For 6 films with (010) faces, work function and density of states near the Fermi level were calculated with PW91 in VASP 6.6.1 and are tabulated below. The underlying crystal structures were obtained by relaxation with PBEsol.

| crystal | crystal structure | film | work function (eV) | DOS within 0.2 eV of the Fermi level (states/eV per atom) |
|---|---|---|---|---|
| TaWSi4(010) | Cmmm | 8.0 Å | 4.30 | 0.4 |
| Pd3P(010) | Pnma | 3.7 Å | 4.63 | 0.8 |
| Pd3Ir(010) | P2_1/m | 3.9 Å | 5.22 | 1.6 |
| NbIrSi(010) | Pnma | 7.6 Å | 4.73 | 0.8 |
| Co2W2BP(010) | Pmn2_1 | 11.7 Å | 5.01 | 0.8 |
| ZnAl2Ga2Pt(010) | R3m | 4.2 Å | 4.36 | 0.4 |

Among these crystals, Pd3Ir(010) shows the largest work function and TaWSi4(010) the smallest, with 5.22 eV and 4.30 eV. A larger work function tends to go with a higher density of states near the Fermi level.